Calculated formation energies of crystals that contain carbon

Calculated with HSE06+D3(BJ) in the unnamed plane-wave code, the formation energies of 14 crystals that contain carbon are collected in the table below. Mean atomic masses in the table follow directly from the formulas and are not results of the calculations.

| crystal | structure | mean atomic mass (u) | formation energy (eV/atom) |
|---|---|---|---|
| Te3C4N5 | P-1 | 41.74 | 0.64 |
| TeCO | R3m | 51.87 | -0.02 |
| CuH12C4N20F2 | P4nc | 11.33 | -0.13 |
| CuH12C4I2N20 | P4nc | 16.86 | -0.01 |
| As2TeH4C | P2_1/c | 36.69 | 0.58 |
| HgH4C3NCl2 | P-1 | 29.60 | -0.29 |
| CuH12C4N20Cl2 | P4nc | 12.17 | -0.06 |
| CuH12C4Br2N20 | P4nc | 14.45 | -0.04 |
| AgCSN | P2_1/m | 41.49 | 0.27 |
| ZnH10C10Br4N2 | P2_1/c | 20.12 | -0.28 |
| TeH4CN2 | P2_1/c | 21.46 | -0.08 |
| H3C4S2NO | P-1 | 13.20 | -0.18 |
| ZnH10C10N2F4 | P2_1/c | 11.10 | -0.52 |
| TeH2C6S2I2 | P-1 | 39.97 | 0.25 |

Among these crystals, Te3C4N5 has the highest formation energy, at 0.64 eV/atom, while ZnH10C10N2F4 has the lowest, at -0.52 eV/atom. Crystals with a higher mean atomic mass mostly have a higher formation energy as well. An exception is HgH4C3NCl2 against CuH12C4N20Cl2: HgH4C3NCl2 has the higher mean atomic mass of the two (29.60 u against 12.17 u), yet its formation energy of -0.29 eV/atom is lower than that of CuH12C4N20Cl2 (-0.06 eV/atom). On average, the formation energy is 0.27 eV/atom for the 5 crystals that contain tellurium and -0.14 eV/atom for the rest.